Table: gap between filled and empty levels, change in volume per atom and distance to the site's neighbours of point defects in crystals that contain sulfur

This table gives calculated values of the gap between filled and empty levels, change in volume per atom and distance to the site's neighbours for 7 point defects in crystals that contain sulfur. All calculations were carried out with HSE06 in the unnamed code.

| crystal | crystal structure | defect | gap between filled and empty levels (eV) | change in volume (%) | mean distance to neighbours (Å) |
|---|---|---|---|---|---|
| CdS | wurtzite | Lu-doped, cell of 36 atoms | 0.00 | 1.7 | 2.57 |
| ZnS | wurtzite | Pt-doped, cell of 36 atoms | 1.29 | 0.2 | 2.40 |
| AgSbS | Pnma | P-doped, cell of 24 atoms | 0.00 | -0.5 | 2.45 |
| In2S3 | R-3c | Ga-doped, cell of 30 atoms | 1.43 | -1.6 | 2.51 |
| Ag2HgSnSe2S2 | C2 | 25% Au | 1.18 | -0.4 | 2.77 |
| Cu2ZnSnS4 | I-4 | 12.5% Si | 1.54 | -1.1 | 2.16 |
| SnS | Pnma | Ca-doped, cell of 32 atoms | 1.38 | -0.8 | 2.79 |

Averaged over the 3 crystals that contain tin, the gap between filled and empty levels is 1.37 eV. The remaining crystals average 0.68 eV. Crystals with a larger gap between filled and empty levels tend to have a smaller change in volume per atom, although the trend is not perfect. The trend does not hold everywhere. Compare Pt-doped ZnS and P-doped AgSbS, with a gap between filled and empty levels of 1.29 eV and 0.00 eV respectively. Although Pt-doped ZnS has the larger gap between filled and empty levels, its change in volume per atom of 0.2 % is larger than the -0.5 % found for P-doped AgSbS.